Crystals of the CsCl type, calculated density, lattice parameter a, density of states near the Fermi level and Fermi velocity

For 10 crystals of the CsCl type, density, lattice parameter a, density of states near the Fermi level and Fermi velocity were calculated with MS2, using VASP.

```json
[
  {"crystal": "TiSi", "density (g/cm³)": 4.2, "a (Å)": 3.0970, "DOS within 0.2 eV of the Fermi level (states/eV per atom)": 1.4, "mean Fermi velocity (×10⁵ m/s)": 2.59},
  {"crystal": "TaRu", "density (g/cm³)": 15.1, "a (Å)": 3.1437, "DOS within 0.2 eV of the Fermi level (states/eV per atom)": 1.4, "mean Fermi velocity (×10⁵ m/s)": 3.18},
  {"crystal": "MnSi", "density (g/cm³)": 6.5, "a (Å)": 2.7646, "DOS within 0.2 eV of the Fermi level (states/eV per atom)": 1.0, "mean Fermi velocity (×10⁵ m/s)": 3.89},
  {"crystal": "LaZn", "density (g/cm³)": 6.7, "a (Å)": 3.7045, "DOS within 0.2 eV of the Fermi level (states/eV per atom)": 1.0, "mean Fermi velocity (×10⁵ m/s)": 4.37},
  {"crystal": "BeNi", "density (g/cm³)": 6.6, "a (Å)": 2.5740, "DOS within 0.2 eV of the Fermi level (states/eV per atom)": 0.4, "mean Fermi velocity (×10⁵ m/s)": 4.46},
  {"crystal": "ScAl", "density (g/cm³)": 3.2, "a (Å)": 3.3521, "DOS within 0.2 eV of the Fermi level (states/eV per atom)": 0.3, "mean Fermi velocity (×10⁵ m/s)": 5.09},
  {"crystal": "MnHg", "density (g/cm³)": 12.0, "a (Å)": 3.2859, "DOS within 0.2 eV of the Fermi level (states/eV per atom)": 0.5, "mean Fermi velocity (×10⁵ m/s)": 7.22},
  {"crystal": "TaMo", "density (g/cm³)": 14.0, "a (Å)": 3.2033, "DOS within 0.2 eV of the Fermi level (states/eV per atom)": 0.6, "mean Fermi velocity (×10⁵ m/s)": 7.96},
  {"crystal": "AlPt", "density (g/cm³)": 12.9, "a (Å)": 3.0559, "DOS within 0.2 eV of the Fermi level (states/eV per atom)": 0.3, "mean Fermi velocity (×10⁵ m/s)": 10.16},
  {"crystal": "BeAu", "density (g/cm³)": 13.7, "a (Å)": 2.9229, "DOS within 0.2 eV of the Fermi level (states/eV per atom)": 0.2, "mean Fermi velocity (×10⁵ m/s)": 13.34}
]
```

The density of states near the Fermi level does not follow the lattice parameter a in any clear way here.